Crystals with the rutile structure: density and lattice parameter a

This report covers 11 crystals with the rutile structure. Their density and lattice parameter a were obtained from rSCAN calculations carried out with VASP. Unlike the other columns, the mean atomic mass needs no calculation. It follows from the formula.

```
crystal  density (g/cm³)   a (Å)  mean atomic mass (u)
IrSe2              9.305  5.6576                   117
IrS2               8.052  5.3503                    85
ZrO2               5.320  4.8611                    41
HfO2               9.438  4.8090                    70
SnO2               6.933  4.7531                    50
ZnF2               4.972  4.6957                    34
TiO2               4.249  4.5942                    27
MgF2               3.237  4.5938                    21
IrO2              11.583  4.5008                    75
GeO2               6.165  4.4188                    35
SiO2               4.283  4.1776                    20
```

In the lattice parameter a column the two ends are IrSe2 and SiO2: IrSe2 has the largest lattice parameter a with 5.6576 Å, and SiO2 the smallest lattice parameter a with 4.1776 Å. Most crystals with a higher mean atomic mass also show a larger lattice parameter a, but this holds as a tendency rather than a rule.

Compare IrO2 with ZrO2. Although IrO2 has a higher mean atomic mass (75 u versus 41 u), its lattice parameter a is smaller (4.5008 Å versus 4.8611 Å). The series IrO2 4.5008 Å, IrS2 5.3503 Å, IrSe2 5.6576 Å replaces one element by the one below it in its group, and the lattice parameter a goes up every time. The 3 crystals that contain iridium have a mean lattice parameter a of 5.1696 Å, the others one of 4.6129 Å.